## Table of formation energy and degree of spin polarisation near the Fermi level for crystals that contain iron

The following table holds calculated values of the formation energy and degree of spin polarisation near the Fermi level for 10 crystals that contain iron. The calculations were done with PBE in Quantum ESPRESSO 7.5. The mean atomic mass in the table was not calculated but follows from the formula of each crystal.

| crystal | structure | formation energy (eV/atom) | degree of spin polarisation (%) | mean atomic mass (u) |
|---|---|---|---|---|
| CrFeB2 | I4_1md | -0.4239 | 16.69 | 32 |
| FeCoB | Fmmm | -0.2722 | 26.03 | 42 |
| FeMoB2 | I4_1md | -0.3789 | 30.46 | 43 |
| MnFeNi2 | P4mm | 0.0449 | 31.08 | 57 |
| FeNiCl4 | Cmmm | -0.6914 | 50.09 | 43 |
| FeCu3 | P4/mmm | 0.0766 | 50.69 | 62 |
| Fe5Co4Pt | P4/mmm | -0.0862 | 53.80 | 71 |
| Fe2Co3Cu3 | P-4m2 | 0.0951 | 54.74 | 60 |
| FeCoPd | I4mm | 0.0089 | 65.59 | 74 |
| Fe2Co3Ni5 | P4/mmm | 0.0868 | 78.81 | 58 |

- The highest degree of spin polarisation near the Fermi level in the table is found for Fe2Co3Ni5 (78.81 %), and the lowest for CrFeB2 (16.69 %).
- A tendency can be seen for the degree of spin polarisation near the Fermi level to be higher where the mean atomic mass is higher.
- An exception is seen with Fe5Co4Pt and Fe2Co3Ni5: Fe5Co4Pt has the higher mean atomic mass (71 u against 58 u), yet its degree of spin polarisation near the Fermi level (53.80 %) is lower than that of Fe2Co3Ni5 (78.81 %).
- MnFeNi2 and Fe2Co3Ni5 have nearly the same mean atomic mass (57 u and 58 u), but clearly different degrees of spin polarisation near the Fermi level: 31.08 % and 78.81 %.